For each of the 8 crystals that contain oxygen below, the formation energy and maximum zone-centre phonon frequency without LO shift were calculated with PBE, using VASP.

```
crystal           structure  formation energy (eV/atom)  max. phonon at Γ, no LO shift (cm⁻¹)
ZnCd4O5              I4/mmm                     -1.0346                                   515
BaCdSO                  R3m                     -1.4425                                   287
SnSiO3     cubic perovskite                     -1.7202                                   552
Ti2O              CdI2 type                     -1.8144                                   479
WMoO6                P4/mmm                     -2.0116                                   967
Ti2SnPbO6            P4/mmm                     -2.2544                                   678
LaNbSi2O8             I-4m2                     -2.7938                                  1006
BaHf2SnO6            P4/mmm                     -2.9109                                   741
```

ZnCd4O5 has the highest formation energy in the table, at -1.0346 eV/atom, while BaHf2SnO6 has the lowest, at -2.9109 eV/atom. Where the maximum zone-centre phonon frequency without LO shift is higher, the formation energy is usually lower, although the relation is not strict. ZnCd4O5 and BaCdSO run against this trend. The maximum zone-centre phonon frequency without LO shift of ZnCd4O5 is higher (515 cm⁻¹ versus 287 cm⁻¹), while its formation energy is higher (-1.0346 eV/atom versus -1.4425 eV/atom).